Mean nearest-neighbour distance and band gap in crystals of space group Pmn2_1 that contain arsenic

The table lists the calculated mean nearest-neighbour distance and band gap of 8 crystals of space group Pmn2_1 that contain arsenic, obtained with PBE in GPAW 26.7.0. With PBE, calculated band gaps usually come out smaller than measured ones.

| crystal | mean nearest-neighbour distance (Å) | band gap (eV) |
|---|---|---|
| In2SbAs | 2.716 | 0.00 |
| AlNiPtAs | 2.465 | 0.00 |
| GaBAs2 | 2.180 | 0.39 |
| In2AsP | 2.599 | 0.00 |
| AlInAsP | 2.464 | 0.71 |
| Ga2AsP | 2.422 | 0.73 |
| Al2AsP | 2.409 | 1.41 |
| Ga2SbAs | 2.542 | 0.00 |

In the series Al2AsP 1.41 eV, Ga2AsP 0.73 eV, In2AsP 0.00 eV, where one element moves down a group of the periodic table, the band gap falls at each step. In most cases the band gap is smaller where the mean nearest-neighbour distance is larger. Ga2AsP departs from this: its mean nearest-neighbour distance is larger than that of GaBAs2 (2.422 Å against 2.180 Å), yet its band gap is larger (0.73 eV against 0.39 eV).